For each of 7 crystals that contain tellurium, minimum direct gap and volume per atom are given. These were obtained with optB88-vdW, run in VASP 6.6.1.

| crystal | structure | minimum direct gap (eV) | volume per atom (Å³) |
|---|---|---|---|
| Pb2TeSe | R-3m | 0.63 | 32.3 |
| ThTe2 | Pnma | 0.17 | 32.0 |
| Sb2TeSe2 | R-3m | 0.22 | 29.5 |
| MgTe | P4_2/mnm | 2.35 | 35.4 |
| Li2Te | antifluorite | 3.22 | 23.0 |
| YInGe2Te5 | P3m1 | 0.70 | 30.9 |
| MgCdTe2 | I-42d | 1.42 | 34.9 |

The minimum direct gap ranges from 0.17 eV for ThTe2 to 3.22 eV for Li2Te. The minimum direct gap and the volume per atom vary independently of each other in this set, as far as can be seen.